We start from a table of 9 crystals with the rock-salt structure. The columns give the density, lattice parameter a, elastic constant C12 and maximum zone-centre phonon frequency without LO shift, which were obtained from SevenNet-l3i5 calculations run in SevenNet.

```
crystal  density (g/cm³)   a (Å)  C12 (GPa)  max. phonon at Γ, no LO shift (cm⁻¹)
MgO                  3.5  4.2547       81.5                                 332.0
YP                   4.4  5.6776       50.7                                 217.9
YAs                  5.5  5.8383       33.1                                 156.5
YN                   5.7  4.9209       90.1                                 228.7
YSb                  5.8  6.2137       19.2                                 121.2
InAs                 6.6  5.7580       35.5                                  54.7
ZnO                  6.6  4.3380      143.5                                 197.5
InSb                 6.8  6.1434       26.9                                  38.7
GaN                  7.1  4.2746      177.8                                 113.9
```

Reading down the maximum zone-centre phonon frequency without LO shift column, MgO has the highest value at 332.0 cm⁻¹, and InSb has the lowest at 38.7 cm⁻¹. As a rule, a higher density tends to come with a lower maximum zone-centre phonon frequency without LO shift in this table, though not in every case. A departure from this is found for ZnO and YSb. Although the density of ZnO is higher (6.6 g/cm³ versus 5.8 g/cm³), its maximum zone-centre phonon frequency without LO shift is higher (197.5 cm⁻¹ versus 121.2 cm⁻¹). A simple case is YN 228.7 cm⁻¹, YP 217.9 cm⁻¹, YAs 156.5 cm⁻¹, YSb 121.2 cm⁻¹. Moving down the group, the maximum zone-centre phonon frequency without LO shift decreases at every step.